The following table holds calculated mean nearest-neighbour distance, formation energy and density for 13 crystals of space group P3m1. The calculations used MACE-MPA-0 and were run in MACE 0.3.16. Whether every one of these crystals can actually be made is not settled by such calculations. Some are known only on paper.

\begin{tabular}{lrrr}
\hline
crystal & mean nearest-neighbour distance (Å) & formation energy (eV/atom) & density (g/cm³) \\
\hline
Ti2CrCN2 & 2.06 & -1.1480 & 5.708 \\
Sc2GaInN4 & 2.06 & -0.9211 & 4.839 \\
YAl2BN4 & 1.83 & -0.8503 & 3.791 \\
Ta3Nb4VC4 & 2.17 & -0.5551 & 10.280 \\
InAgSeO & 2.37 & -0.5325 & 6.167 \\
AlGa2As2P & 2.43 & -0.4276 & 4.260 \\
Ga3InP4 & 2.41 & -0.3494 & 4.148 \\
ScIn2BN4 & 1.94 & -0.2634 & 5.313 \\
In3As2P & 2.63 & -0.2366 & 5.077 \\
Ti2TaCo8W & 2.48 & -0.2046 & 10.381 \\
SiGe5Sn2 & 2.52 & 0.0538 & 5.072 \\
Co3Ir2Ru & 2.54 & 0.0775 & 14.197 \\
In4Co3Au & 2.62 & 0.2577 & 9.369 \\
\hline
\end{tabular}

The highest formation energy in the table belongs to In4Co3Au, the lowest formation energy to Ti2CrCN2. As a tendency, the formation energy is higher in those crystals whose mean nearest-neighbour distance is larger. Ta3Nb4VC4 and ScIn2BN4 go against this tendency: Ta3Nb4VC4 has the larger mean nearest-neighbour distance of the two (2.17 Å against 1.94 Å), yet its formation energy, -0.5551 eV/atom, is lower than that of ScIn2BN4, -0.2634 eV/atom. A mean formation energy of -0.7957 eV/atom is found for the 4 crystals that contain nitrogen, compared with -0.2130 eV/atom for the rest.